The table below lists the elastic constant C11, bulk modulus, transverse speed of sound and elastic constant C33 of 15 crystals of four elements, all calculated with PBEsol in the unnamed code.

```
crystal	C11 (GPa)	bulk modulus (GPa)	transverse speed of sound (km/s)	C33 (GPa)
GeSn2Se2S (P3m1)	98.6	48.57	2.2	58.7
Ag2HgSiTe4 (I-42m)	60.8	48.39	1.5	58.8
Mg4TeSe2S (P3m1)	66.6	45.48	2.1	64.8
MgCdSeS (P3m1)	76.5	53.19	2.0	80.9
SrZnGaPt (R3m)	154.0	66.93	1.9	85.8
ZnCdHgSe3 (P3m1)	78.8	54.19	1.6	94.3
Mg2Be2TeSe3 (R3m)	83.2	53.23	2.4	121.7
KLaMoO4 (P4/nmm)	203.8	98.33	2.8	148.8
CuSiAsS (R3m)	152.8	86.57	3.1	167.9
Al3AsPN (P3m1)	137.0	93.88	3.5	214.2
TaMo2SiC4 (P3m1)	321.0	219.45	2.8	253.0
SrTi2SnO6 (P4/mmm)	334.0	188.56	4.3	333.5
Hf2CrCN2 (P3m1)	509.7	251.87	3.8	384.3
HfNbSiC (P4/mmm)	307.9	182.25	3.5	465.2
ZrHfNb2N4 (I-4m2)	657.9	302.92	3.9	677.7
```

Crystals with a higher elastic constant C11 tend to have a higher bulk modulus as well, though there are exceptions. Exceptions exist. Take GeSn2Se2S: its elastic constant C11, 98.6 GPa, is higher than that of ZnCdHgSe3, 78.8 GPa. Yet its bulk modulus, 48.57 GPa, is lower than that of ZnCdHgSe3, 54.19 GPa.

A mean elastic constant C11 of 491.8 GPa applies to the 3 crystals that contain hafnium, against 147.3 GPa for all other entries. For elastic constant C11, the extremes are ZrHfNb2N4 (657.9 GPa), with the highest value, and Ag2HgSiTe4 (60.8 GPa), with the lowest value.